Densities of states near the Fermi level of crystals that contain cobalt from calculation

The following table gives densities of states near the Fermi level for 10 crystals that contain cobalt. The values were obtained with RPBE, as implemented in SIESTA 5.4.2. The structures used here had been relaxed with PBE in a previous step. Unlike the other columns, the mean atomic mass requires no calculation beyond the formula. The calculations leave open whether all of these crystals can be made. Some of them have only been proposed on paper.

```
crystal	structure	mean atomic mass (u)	DOS within 0.2 eV of the Fermi level (states/eV per atom)
Ga2Fe3Co3Ag2	P4mm	70.0	0.6
ZrCo2	cubic Laves	69.7	1.2
Co2PbCO	Fmmm	70.6	0.5
Ga2Fe3Co3Rh2	P4mm	69.0	0.5
BaCo2CO	Fmmm	56.6	0.5
CaCo2CO	Fmmm	37.2	0.5
Co2CuAuAs2	P-4m2	88.0	0.8
Co2PdRuGe4	Pm	77.0	0.4
Fe3Co2Ni	Cmmm	57.3	0.9
CoCu	P-3m1	61.2	0.5
```

In this set, Co2PdRuGe4 has the lowest density of states near the Fermi level, 0.4 states/eV per atom, and ZrCo2 the highest, 1.2 states/eV per atom. Within this set, knowing the density of states near the Fermi level of a crystal says little about its mean atomic mass.